## Results for the surface energy and mean nearest-neighbour distance of films with (110) faces that contain vanadium

Calculations with PET-MAD-S 1.6 in UPET gave the surface energy and mean nearest-neighbour distance for 18 films with (110) faces that contain vanadium, which are tabulated below.

```
crystal        crystal structure    film  surface energy (J/m²)  mean nearest-neighbour distance (Å)
CaV2O6(110)                 C2/m   6.9 Å                    0.5                                 1.75
V2Zn2O7(110)                C2/m   5.0 Å                    0.5                                 1.76
V2Cd2O7(110)                C2/m  16.6 Å                    0.5                                 1.80
BiVO4(110)              I4_1/amd  10.3 Å                    0.6                                 1.80
YVO4(110)               I4_1/amd  10.1 Å                    0.9                                 1.80
LaVN2F2(110)                Imma   5.3 Å                    0.7                                 1.87
V2N(110)                I4_1/amd   5.6 Å                    3.1                                 1.89
TiVCN(110)                P4/mmm   8.3 Å                    1.4                                 2.02
Ta2V3CN4(110)             I4/mmm   8.4 Å                    1.0                                 2.03
Ti2VC2N(110)                I4mm   6.3 Å                    1.6                                 2.05
Ta2VC3(110)               I4/mmm   8.8 Å                    1.5                                 2.08
VB(110)                rock salt   7.6 Å                    4.0                                 2.10
TiVSi4(110)                 F222   4.0 Å                    2.0                                 2.44
V(110)                       bcc  10.6 Å                    2.6                                 2.49
Ta2V(110)                 I4/mmm   4.5 Å                    2.6                                 2.52
VWGe4(110)                  C2/m   6.1 Å                    1.5                                 2.57
TaVRu2(110)               P4/mmm   6.2 Å                    2.9                                 2.59
VAl(110)                  P4/mmm  11.3 Å                    1.9                                 2.61
```

In general, a higher surface energy went together with a larger mean nearest-neighbour distance, although not in every case. The comparison of V2N(110) with VWGe4(110) ran counter to this: a surface energy of 3.1 J/m² against 1.5 J/m² came with a mean nearest-neighbour distance of 1.89 Å against 2.57 Å, so the mean nearest-neighbour distance of V2N(110) was smaller. A further exception was found for VB(110) and VAl(110): VB(110) had the higher surface energy (4.0 J/m² against 1.9 J/m²), yet its mean nearest-neighbour distance of 2.10 Å was smaller than the 2.61 Å of VAl(110). The calculations placed VAl(110) at the top of the range in mean nearest-neighbour distance, with 2.61 Å, and CaV2O6(110) at the bottom, with 1.75 Å.